# Density of states near the Fermi level, change in volume per atom and distance to the site's neighbours of point defects in crystals that contain silicon

The data set covers 10 point defects in crystals that contain silicon. For each of them the table gives the density of states near the Fermi level, change in volume per atom and distance to the site's neighbours, calculated with PBEsol in the unnamed plane-wave code.

```
crystal     crystal structure                      defect  DOS within 0.4 eV of the Fermi level (states/eV per atom)  change in volume (%)  mean distance to neighbours (Å)
Hf3Si2                 P4/mbm  Sb-doped, cell of 30 atoms                                                      0.640                  1.84                            2.819
Si4GeC3                    Pm                     16.7% B                                                      0.082                  1.80                            1.950
TiCo2NiSi5               Imm2  Zr-doped, cell of 36 atoms                                                      0.390                  1.48                            2.645
MoSi2                  I4/mmm  Ta-doped, cell of 27 atoms                                                      0.188                  0.93                            2.625
CoNi2Si6                 Immm  Zn-doped, cell of 36 atoms                                                      0.189                  0.44                            2.419
Hf3Co2Si3                Cmcm                    16.7% Ti                                                      0.745                 -1.50                            2.982
HfTiSi4                  F222  Mo-doped, cell of 36 atoms                                                      0.303                 -1.63                            2.669
Si5Pb3                   Pmm2   B-doped, cell of 32 atoms                                                      0.281                 -2.91                            2.206
SiSn                       Cm                    12.5% Ga                                                      0.155                 -3.32                            2.467
SiGe6Sn                   R3m   C-doped, cell of 32 atoms                                                      0.100                 -3.46                            2.107
```

In this table Hf3Co2Si3 with 16.7% Ti reaches the largest distance to the site's neighbours, 2.982 Å, while Si4GeC3 with 16.7% B has the smallest distance to the site's neighbours, 1.950 Å. Most crystals with a higher density of states near the Fermi level also come out with a larger distance to the site's neighbours. Compare B-doped Si5Pb3 with Ta-doped MoSi2. With 0.281 states/eV per atom against 0.188 states/eV per atom, B-doped Si5Pb3 has a higher density of states near the Fermi level, yet its distance to the site's neighbours of 2.206 Å is smaller than the 2.625 Å of Ta-doped MoSi2.